Here we compare 14 single layers by their density of states near the Fermi level, band gap and mean nearest-neighbour distance. The values are not measured but calculated, with PBEsol in the unnamed code.

\begin{tabular}{lrrr}
\hline
crystal & DOS within 0.2 eV of the Fermi level (states/eV per atom) & band gap (eV) & mean nearest-neighbour distance (Å) \\
\hline
CaGeSe3 & 0.749 & 0.000 & 2.70 \\
TiTeS & 0.441 & 0.000 & 2.51 \\
CdFePBr & 0.465 & 0.000 & 2.45 \\
MnFePBr & 0.627 & 0.000 & 2.29 \\
Ti2ReMoSeS7 & 0.259 & 0.000 & 2.39 \\
ZnGeSe3 & 0.322 & 0.000 & 2.51 \\
ZrVS4 & 0.536 & 0.000 & 2.40 \\
Ta4MoS10 & 0.495 & 0.000 & 2.44 \\
FeCoPBr & 0.640 & 0.000 & 2.18 \\
Hf2Te3S3 & 0.226 & 0.000 & 2.54 \\
Ti2SeS3 & 0.239 & 0.000 & 2.42 \\
Pd2TeSe & 1.015 & 0.000 & 2.50 \\
ZrHfTaSe6 & 0.323 & 0.000 & 2.62 \\
PtMoS4 & 0.730 & 0.000 & 2.39 \\
\hline
\end{tabular}

Of all the crystals listed, CaGeSe3 has the largest mean nearest-neighbour distance (2.70 Å) and FeCoPBr the smallest (2.18 Å). Ordering the crystals by density of states near the Fermi level does not bring any evident order to their mean nearest-neighbour distance.